### Results for crystals of four elements: density and mean nearest-neighbour distance

Using Quantum ESPRESSO 7.5 with PBEsol, I calculated the density and mean nearest-neighbour distance of 7 crystals of four elements, as listed below. The mean atomic mass was derived from the formula rather than from the runs.

| crystal | density (g/cm³) | mean nearest-neighbour distance (Å) | mean atomic mass (u) |
|---|---|---|---|
| Na2VOsO6 (R-3) | 6.00 | 2.00 | 38.31 |
| YSc2Ga2N5 (R3m) | 5.83 | 2.21 | 38.83 |
| Hf2TiGeO8 (Cm) | 6.45 | 1.90 | 50.46 |
| Zr4Nb2C3N3 (Pm) | 7.44 | 2.25 | 52.40 |
| CdCu2SnS4 (I-42m) | 4.88 | 2.33 | 60.81 |
| TiWSN (P-6m2) | 9.46 | 2.21 | 69.44 |
| Hg2Pd3PtTe6 (C2/m) | 9.71 | 2.67 | 140.09 |

The mean nearest-neighbour distance ranged from 1.90 Å for Hf2TiGeO8 up to 2.67 Å for Hg2Pd3PtTe6. There was a general tendency for a higher mean atomic mass to go with a larger mean nearest-neighbour distance. One exception was TiWSN: its mean atomic mass was higher than that of Zr4Nb2C3N3 (69.44 u against 52.40 u), yet its mean nearest-neighbour distance was smaller (2.21 Å against 2.25 Å).